Calculated maximum atomic spin moment and gap between filled and empty levels, point defects in crystals that contain nitrogen

This data set holds 13 point defects in crystals that contain nitrogen with their maximum atomic spin moment and gap between filled and empty levels, all calculated with HSE06@PBE using GPAW 26.7.0. All crystal structures came from an earlier relaxation with PBEsol.

| crystal | crystal structure | defect | max. spin moment of an atom (μB) | gap between filled and empty levels (eV) |
|---|---|---|---|---|
| NaNO3 | R-3c | N vacancy, cell of 39 atoms | 0.26 | 3.315 |
| Si3N4 | P31c | Si-on-N antisite (site 4 of 4), cell of 28 atoms | 0.25 | 1.643 |
| GaAlN2 | P3m1 | Al interstitial, cell of 37 atoms | 0.16 | 1.064 |
| MgSiN2 | I-42d | Si vacancy, cell of 31 atoms | 0.28 | 1.506 |
| Ga2InN3 | I-4m2 | In vacancy, cell of 29 atoms | 0.22 | 0.492 |
| Ge3Sn3N8 | R3 | C-doped, cell of 28 atoms | 0.24 | 1.794 |
| P3N5 | Imm2 | C-doped, cell of 32 atoms | 0.20 | 1.542 |
| Al7GaN8 | Cm | Al vacancy (site 2 of 7), cell of 31 atoms | 0.17 | 0.734 |
| CaCN2 | R-3m | C vacancy, −0.5% biaxial strain in the (0001) plane, cell of 31 atoms | 0.28 | 2.421 |
| Al3BN4 | P-42m | Al vacancy (site 2 of 2), +2.4% biaxial strain in the (001) plane, cell of 31 atoms | 0.22 | 1.014 |
| Ge3N4 | I-43d | C-doped, cell of 28 atoms | 0.24 | 2.176 |
| GaInB2N4 | I-4 | B vacancy (site 2 of 2), cell of 31 atoms | 0.23 | 1.254 |
| Al5GaN6 | P31m | N vacancy (site 3 of 3), cell of 35 atoms | 0.14 | 0.709 |

A larger gap between filled and empty levels tended to go with a larger maximum atomic spin moment in this table. Not every pair followed it. C-doped Ge3N4 had a larger gap between filled and empty levels than the Si vacancy in MgSiN2 (2.176 eV against 1.506 eV), but a maximum atomic spin moment of 0.24 μB, which was smaller than the 0.28 μB of the Si vacancy in MgSiN2.

The Al interstitial in GaAlN2 compared with the In vacancy in Ga2InN3 is an exception too. Although the gap between filled and empty levels of the Al interstitial in GaAlN2 is larger (1.064 eV against 0.492 eV), its maximum atomic spin moment is smaller: 0.16 μB against 0.22 μB. The 4 crystals that contain aluminium averaged 0.17 μB in maximum atomic spin moment, while all other crystals averaged 0.24 μB.